**Computed formation energy and band gap on the k-point mesh for crystals of space group Ama2**

We calculated the formation energy and band gap on the k-point mesh of 9 crystals of space group Ama2 with PBE+U, using VASP 6.6.1, and collected the results in the table below. Zero stands for any gap under 0.1 eV.

| crystal | formation energy (eV/atom) | gap on the k-point mesh (eV) |
|---|---|---|
| MnAg4O3 | −0.64 | 0.00 |
| Co2PbSb3O8 | −1.56 | 0.72 |
| Fe2PbSb3O8 | −1.69 | 1.16 |
| VAuO2 | −1.70 | 0.85 |
| Cr2PbO4 | −1.74 | 0.60 |
| Mn2PbSb3O8 | −1.82 | 0.97 |
| V3Fe2PbO8 | −1.92 | 1.66 |
| SrMnSn2O7 | −2.10 | 0.93 |
| V3MnO4F4 | −2.75 | 0.50 |

In this set, the formation energy and the band gap on the k-point mesh seem to vary independently of each other. Crystals that contain lead (5 of them) average 1.02 eV in band gap on the k-point mesh, against 0.57 eV for the remainder. The largest band gap on the k-point mesh belongs to V3Fe2PbO8 (1.66 eV), the smallest band gap on the k-point mesh to MnAg4O3 (0.00 eV).